### Crystals that contain nitrogen: band gaps

We calculated the band gaps for 13 crystals that contain nitrogen using AM05 in Quantum ESPRESSO 7.5, and the results are gathered in the table. Be aware that the structures were not relaxed with the same method. The relaxation was done earlier with PBEsol. No calculation is behind the mean atomic mass. It is fixed by the composition given in the formula.

```
crystal    structure  band gap (eV)  mean atomic mass (u)
In3AsPN         Imm2            0.0                  77.4
Hf2TiN3         C2/m            0.0                  74.5
GaInAsN           Pm            0.0                  68.4
LaScInN3        Imm2            0.2                  56.8
Al2GaInN4     P4/mmm            1.0                  36.8
GaIn2B3N6         Cm            1.4                  34.7
YAl2GaN4       P-42m            1.8                  33.6
CrN        NiAs type            0.0                  33.0
GaInB2N4        P2/m            1.6                  32.8
TiVCN           P3m1            0.0                  31.2
GaAlN2          R-3m            2.0                  31.2
MgSiN2        Pna2_1            4.1                  20.1
Si3N4          I-43d            4.0                  20.0
```

By and large, the band gap and the mean atomic mass move in opposite directions here: where the band gap is larger, the mean atomic mass is usually lower. Compare GaIn2B3N6 with TiVCN. The band gap is 1.4 eV for GaIn2B3N6 and 0.0 eV for TiVCN, so GaIn2B3N6 has the larger band gap. Even so, its mean atomic mass is higher: 34.7 u against 31.2 u. There is also an exception in LaScInN3 relative to CrN. Its band gap of 0.2 eV is larger than the 0.0 eV of CrN, but its mean atomic mass of 56.8 u is higher than CrN's 33.0 u. With AM05, calculated band gaps usually come out too small compared with measurement.